**Worked example: effective hole mass and band gap of crystals that contain lithium**

For this exercise we take 8 crystals that contain lithium and tabulate their effective hole mass and band gap, values that were calculated with AM05 using SIESTA.

```
crystal	hole mass (mₑ)	band gap (eV)
NaLiTa2O6 (R3)	2.490	3.256
Li2HfMoO6 (R3)	2.622	3.059
Li2Se (Pn-3m)	3.687	2.529
Li2MoSnO6 (R3)	1.894	2.091
Li3SbS4 (I-43m)	0.693	1.484
Li3N (P6/mmm)	1.367	0.981
Li3Hg2SbO6 (C2/m)	1.259	0.720
Li2GeSe3 (Imm2)	0.966	0.582
```

The band gap is largest for NaLiTa2O6, at 3.256 eV, and smallest for Li2GeSe3, at 0.582 eV. Broadly speaking, the crystals with a larger effective hole mass are also those with a larger band gap, though the link is a tendency rather than a rule. Li2Se and NaLiTa2O6 go against this tendency. Li2Se has the larger effective hole mass (3.687 mₑ against 2.490 mₑ), yet its band gap is smaller: 2.529 eV against 3.256 eV. If we split the table, the 4 crystals that contain oxygen come to a mean band gap of 2.281 eV, and the remaining ones to 1.394 eV. It is usual for band gaps calculated with AM05 to fall below the measured values.